Table of heat capacity at 300 K and bulk modulus for crystals of two elements

Below are calculated values of the heat capacity at 300 K and bulk modulus for 8 crystals of two elements. The method is PET-OMAD-S, and the program is UPET.

```
crystal              isobaric heat capacity at 300 K (J/(K·mol of atoms))  bulk modulus (GPa)
NiCu2 (Immm)                                                         23.8              172.27
HfS (WC type)                                                        22.5              157.66
TiH2 (I4/mmm)                                                         9.4              139.41
Al3Ni (P-6m2)                                                        23.7              108.32
SrS (rock salt)                                                      24.1               51.40
Na2S (antifluorite)                                                  24.7               28.21
BaSn (Cmcm)                                                          25.0               26.43
NaBr (rock salt)                                                     25.8               20.72
```

The table shows an inverse link. A higher heat capacity at 300 K mostly comes with a lower bulk modulus. NiCu2 does not fit the pattern when set beside TiH2. Its heat capacity at 300 K is higher (23.8 J/(K·mol of atoms) against 9.4 J/(K·mol of atoms)). Its bulk modulus is higher (172.27 GPa against 139.41 GPa).